Listed below are 6 films with (010) faces that contain tin together with their mean nearest-neighbour distance and surface energy. These values were obtained from PET-MAD-S 1.6 calculations in UPET 0.3.1.

```
crystal,crystal structure,film,mean nearest-neighbour distance (Å),surface energy (J/m²)
AuPdSn8(010),C222,11.6 Å,2.78,0.406
CuAg2Sn(010),P2_1/m,6.9 Å,2.72,0.822
PdSnS(010),Pca2_1,12.2 Å,2.46,0.872
Cd2SnO4(010),Pbam,5.0 Å,2.09,1.097
GeSnO4(010),P2_1/c,4.7 Å,1.86,1.207
Hf2SiSn(010),P2_1/m,5.9 Å,2.65,1.521
```

The mean nearest-neighbour distance tends to decrease as the surface energy increases. Crystals whose surface energy is higher mostly show a smaller mean nearest-neighbour distance. One exception is Hf2SiSn(010), compared with Cd2SnO4(010). Although the surface energy of Hf2SiSn(010) is higher (1.521 J/m² against 1.097 J/m²), its mean nearest-neighbour distance (2.65 Å) is larger than that of Cd2SnO4(010) (2.09 Å). The largest mean nearest-neighbour distance in the table belongs to AuPdSn8(010) (2.78 Å). The smallest belongs to GeSnO4(010) (1.86 Å).